Calculated bulk modulus, maximum zone-centre phonon frequency without LO shift and shear modulus of crystals that contain tin

This section reports the bulk modulus, maximum zone-centre phonon frequency without LO shift and shear modulus of 8 crystals that contain tin. The values were computed at the AM05 level using VASP.

| crystal | structure | bulk modulus (GPa) | max. phonon at Γ, no LO shift (cm⁻¹) | shear modulus (GPa) |
|---|---|---|---|---|
| ThNiSn | half-Heusler | 108.4 | 155.55 | 52.77 |
| ThPtSn | half-Heusler | 119.9 | 143.64 | 46.47 |
| ThPdSn | half-Heusler | 108.1 | 140.12 | 45.09 |
| La3SnO | Pm-3m | 75.9 | 360.12 | 39.21 |
| SnS | rock salt | 60.3 | 37.87 | 33.63 |
| SnSe | rock salt | 54.5 | 35.06 | 32.28 |
| GeSn | zinc blende | 50.7 | 227.94 | 30.66 |
| Mg2Sn | antifluorite | 43.0 | 215.50 | 26.68 |

Where the shear modulus is higher, the bulk modulus is mostly higher too. ThNiSn and ThPtSn run against this tendency. ThNiSn has the higher shear modulus (52.77 GPa against 46.47 GPa), yet its bulk modulus is lower (108.4 GPa against 119.9 GPa). Among the 3 entries that contain thorium, the mean shear modulus is 48.11 GPa. Among the other entries, it is 32.49 GPa. In the sequence ThNiSn 52.77 GPa, ThPdSn 45.09 GPa, ThPtSn 46.47 GPa, the shear modulus does not change monotonically. The shear modulus ranges from 26.68 GPa for Mg2Sn to 52.77 GPa for ThNiSn.